### Table of minimum direct gaps for crystals that contain zinc

This table holds the minimum direct gaps of 8 crystals that contain zinc. The numbers come from WC calculations run in GPAW 26.7.0. We did not relax the structures with the same method. The relaxation was done before, with PBEsol. The mean atomic mass does not come from the calculations. You can get it from the formula alone.

| crystal | minimum direct gap (eV) | mean atomic mass (u) |
|---|---|---|
| Zn3HgS4 (Pm) | 1.1 | 65.6 |
| ZnCdMo2O8 (P2) | 2.1 | 41.5 |
| MgZn2Te3 (P3m1) | 1.3 | 89.6 |
| Zn6TeS5 (P31m) | 1.7 | 56.7 |
| Zn3CdSeS3 (Pm) | 1.5 | 60.5 |
| MgZnO2 (P3m1) | 1.7 | 30.4 |
| ZnSiAs2 (I-42d) | 1.1 | 60.8 |
| Zn2CdSe2S (I-4m2) | 1.0 | 72.2 |

As a rule, a larger minimum direct gap comes with a lower mean atomic mass. There may be exceptions. Compare MgZn2Te3 (minimum direct gap 1.3 eV, mean atomic mass 89.6 u) with Zn3HgS4 (minimum direct gap 1.1 eV, mean atomic mass 65.6 u). MgZn2Te3 has the larger minimum direct gap, yet the higher mean atomic mass. The minimum direct gap spans from 1.0 eV for Zn2CdSe2S to 2.1 eV for ZnCdMo2O8.